Using GPAW and PBEsol, we calculated the density, degree of spin polarisation near the Fermi level and net spin moment per atom for 6 crystals of space group P-6m2, and the table shows the results.

```
crystal     density (g/cm³)  degree of spin polarisation (%)  net moment per atom (μB)
Fe2AsCl               5.956                             45.3                       1.0
Mn2AsP                6.584                             19.8                       1.0
LaFeNi4               8.511                             55.4                       0.6
InCo3NiCu3            9.394                             62.6                       0.6
LaNi4Au              10.344                             43.4                       0.2
InCo4Bi              11.069                             62.0                       0.6
```

Of all the crystals here, InCo4Bi has the highest density (11.069 g/cm³) and Fe2AsCl the lowest (5.956 g/cm³). Crystals with a larger net spin moment per atom tend to have a lower density, though not in every case. InCo4Bi and LaNi4Au go against this trend. InCo4Bi has the larger net spin moment per atom (0.6 μB against 0.2 μB), yet its density is higher, at 11.069 g/cm³ against 10.344 g/cm³.